The following table brings together 13 sheets that contain sulfur, with minimum direct gap and ionisation energy for each, as calculated with HSE06+D3 in the program VASP 6.6.1.

| crystal | form | minimum direct gap (eV) | ionisation energy (eV) |
|---|---|---|---|
| Hf2TiSe4S2 | single layer | 1.0 | 6.1 |
| SiS | single layer | 1.1 | 5.5 |
| As2Te2S | 2 layers | 1.3 | 5.1 |
| SbS2 | 2 layers | 2.0 | 5.2 |
| ZrS3 | 2 layers | 2.0 | 6.6 |
| ZrHf4S10 | 2 layers | 2.0 | 7.0 |
| PdPt3S8 | single layer | 2.2 | 7.0 |
| InSbS | 2 layers | 2.2 | 5.6 |
| WMoS4 | single layer | 2.3 | 6.2 |
| V2Pd3S8 | 2 layers | 2.5 | 7.4 |
| SnS2 | 3 layers | 2.7 | 7.4 |
| InS | single layer | 2.7 | 6.9 |
| SiS2 | turned 180°, S over S | 2.9 | 7.0 |

Hf2TiSe4S2 has the smallest minimum direct gap in the table (1.0 eV), and SiS2 the largest (2.9 eV). As a rule, crystals with a higher ionisation energy here also have a larger minimum direct gap, though the pattern is not without exceptions. The trend does not always hold. ZrHf4S10 has a higher ionisation energy than WMoS4 (7.0 eV against 6.2 eV), yet its minimum direct gap is smaller: 2.0 eV compared with 2.3 eV.